The gap between filled and empty levels and maximum atomic spin moment of 18 point defects in crystals that contain chlorine were calculated with PBE by means of Quantum ESPRESSO. The values are reported in the table below.

| crystal | crystal structure | defect | gap between filled and empty levels (eV) | max. spin moment of an atom (μB) |
|---|---|---|---|---|
| CsRbCl2O6 | R3m | Se-doped, cell of 30 atoms | 0.7 | 0.192 |
| Cs3RbCl4 | Cmmm | Cl interstitial, cell of 33 atoms | 0.7 | 0.415 |
| LaCl3 | P6_3/m | S-doped, cell of 24 atoms | 0.7 | 0.655 |
| Cs2CrAgCl6 | P-3m1 | Cs interstitial, cell of 31 atoms | 0.6 | 3.279 |
| CsSrCl3 | Cmcm | Cl vacancy (4-fold site), cell of 29 atoms | 0.3 | 0.033 |
| LiAgCl2 | Pmn2_1 | H interstitial, +0.5% biaxial strain in the (001) plane, cell of 33 atoms | 0.2 | 0.151 |
| Li4Br3Cl | I-4 | far pair of S dopants, cell of 32 atoms | 0.2 | 0.562 |
| ZnGeCl6 | – | Zn vacancy, sheet, cell of 31 atoms | 0.1 | 0.178 |
| TiCl3 | – | 12.5% Sn, sheet | 0.1 | 0.744 |
| Li5PCl2 | P2/m | Mg-doped, cell of 32 atoms | 0.1 | 0.120 |
| Li2ReCl6 | – | Li vacancy, sheet, cell of 35 atoms | 0.0 | 1.726 |
| K3BrCl2 | P-6m2 | K vacancy (next to 3 Br and 3 Cl), cell of 23 atoms | 0.0 | 0.225 |
| AgCl | rock salt | 12.5% S | 0.0 | 0.182 |
| BaBrCl | P4/nmm | Cu interstitial, cell of 25 atoms | 0.0 | 0.246 |
| NaAgCl2 | P2/m | Na vacancy (site 2 of 2), cell of 23 atoms | 0.0 | 0.107 |
| K2NaCl3 | P-3m1 | K vacancy, cell of 23 atoms | 0.0 | 0.111 |
| Ca3PCl3 | Pm-3m | Ge-doped, cell of 28 atoms | 0.0 | 0.300 |
| CsMgCl3 | P6_3/mmc | Mg vacancy, cell of 29 atoms | 0.0 | 0.183 |

The values of the maximum atomic spin moment are scattered without apparent order when they are set against the gap between filled and empty levels. Of all entries, the maximum atomic spin moment of the Cs interstitial in Cs2CrAgCl6 is the largest, with 3.279 μB. The maximum atomic spin moment of the Cl vacancy in CsSrCl3 is the smallest, with 0.033 μB.